This entry collects density and lattice parameter a for 16 crystals with the Heusler structure. The values come from PET-OMAD-S calculations carried out in UPET 0.3.1. No calculation is needed for the mean atomic mass, which is determined by the formula.

```
crystal  mean atomic mass (u)  density (g/cm³)   a (Å)
SrCaHg2                   132            7.861  7.6455
HfInAg2                   127           11.386  6.6716
Mg2AgAu                    88            8.450  6.5252
Hf2ZnRe                   152           14.645  6.5110
ScPd2Sn                    94            9.150  6.4896
LiCdAg2                    84            8.230  6.4669
LiZrPt2                   122           12.775  6.3323
InNi2Sn                    88            9.629  6.2323
TiTaCu2                    89           10.336  6.1155
LiAl2Pd                    42            5.025  6.0474
LiPd2As                    74            8.858  6.0458
LiAl2Pt                    64            7.728  6.0371
TaGaCu2                    94           11.507  6.0190
LiCuPd2                    71            9.138  5.9054
LiAl2Ni                    30            3.990  5.8390
Al2CoRu                    53            7.267  5.8045
```

On the whole, the mean atomic mass tends to be higher where the lattice parameter a is larger. LiCdAg2 and TaGaCu2 run against this trend. The lattice parameter a of LiCdAg2 is larger (6.4669 Å versus 6.0190 Å), while its mean atomic mass is lower (84 u versus 94 u). The same departure is seen for Mg2AgAu relative to LiZrPt2, where Mg2AgAu has the larger lattice parameter a (6.5252 Å against 6.3323 Å) and yet a mean atomic mass that is lower (88 u versus 122 u). Among the 4 crystals that contain aluminium, the lattice parameter a averages 5.9320 Å. Among the remaining crystals it averages 6.4133 Å.